This table covers 15 point defects in crystals that contain aluminium. For each, it gives the substitution energy and change in volume per atom, calculated with SevenNet-0 in SevenNet 0.13.0.

```json
[
  {"crystal": "AlB2", "crystal structure": "P6/mmm", "defect": "Si-doped, cell of 24 atoms", "substitution energy (eV)": 2.05, "change in volume (%)": -0.780},
  {"crystal": "Al4CuPt", "crystal structure": "R-3m", "defect": "Si-doped, cell of 24 atoms", "substitution energy (eV)": 0.44, "change in volume (%)": -0.681},
  {"crystal": "Al2CdTe4", "crystal structure": "I-4", "defect": "Li-doped, cell of 35 atoms", "substitution energy (eV)": -0.73, "change in volume (%)": -0.638},
  {"crystal": "Al2WMo5", "crystal structure": "P-4m2", "defect": "Mn-doped, cell of 32 atoms", "substitution energy (eV)": 0.28, "change in volume (%)": -0.553},
  {"crystal": "Al", "crystal structure": "fcc", "defect": "Si-doped, cell of 27 atoms", "substitution energy (eV)": 0.28, "change in volume (%)": -0.455},
  {"crystal": "Al3GaIn2N6", "crystal structure": "Cm", "defect": "Zr-doped, cell of 36 atoms", "substitution energy (eV)": -2.97, "change in volume (%)": 0.092},
  {"crystal": "Al9Co7", "crystal structure": "Pm-3m", "defect": "Zn-doped, cell of 32 atoms", "substitution energy (eV)": 0.93, "change in volume (%)": 0.109},
  {"crystal": "Al2Cu2Ag", "crystal structure": "R3m", "defect": "Ga-doped, cell of 35 atoms", "substitution energy (eV)": 0.09, "change in volume (%)": 0.156},
  {"crystal": "AlInSbP", "crystal structure": "P-4m2", "defect": "Si-doped, cell of 32 atoms", "substitution energy (eV)": 1.36, "change in volume (%)": 0.932},
  {"crystal": "AlCuSe2", "crystal structure": "I-42d", "defect": "Sn-doped, cell of 32 atoms", "substitution energy (eV)": 2.36, "change in volume (%)": 1.356},
  {"crystal": "ScAlO3", "crystal structure": "R32", "defect": "Zn-doped, cell of 40 atoms", "substitution energy (eV)": 4.92, "change in volume (%)": 1.960},
  {"crystal": "TaNbAl2O8", "crystal structure": "Cm", "defect": "Zn-doped, cell of 36 atoms", "substitution energy (eV)": 5.48, "change in volume (%)": 2.397},
  {"crystal": "Al5GaN6", "crystal structure": "P3m1", "defect": "Se-doped, cell of 48 atoms", "substitution energy (eV)": 3.59, "change in volume (%)": 3.318},
  {"crystal": "AlB5N6", "crystal structure": "R3", "defect": "Si-doped, cell of 48 atoms", "substitution energy (eV)": 9.08, "change in volume (%)": 4.852},
  {"crystal": "LaYAl2O6", "crystal structure": "Imm2", "defect": "Pb-doped, cell of 40 atoms", "substitution energy (eV)": 8.29, "change in volume (%)": 5.281}
]
```

The highest substitution energy in the table belongs to Si-doped AlB5N6 (9.08 eV). The lowest substitution energy belongs to Zr-doped Al3GaIn2N6 (-2.97 eV). The substitution energy largely follows the change in volume per atom. Crystals with a larger change in volume per atom mostly show a higher substitution energy. Compare Ga-doped Al2Cu2Ag with Si-doped AlB2. The change in volume per atom of Ga-doped Al2Cu2Ag is larger, at 0.156 % against -0.780 %. But its substitution energy is lower, at 0.09 eV against 2.05 eV. All defects are neutral. Their energies refer to atoms exchanged with the pure elements.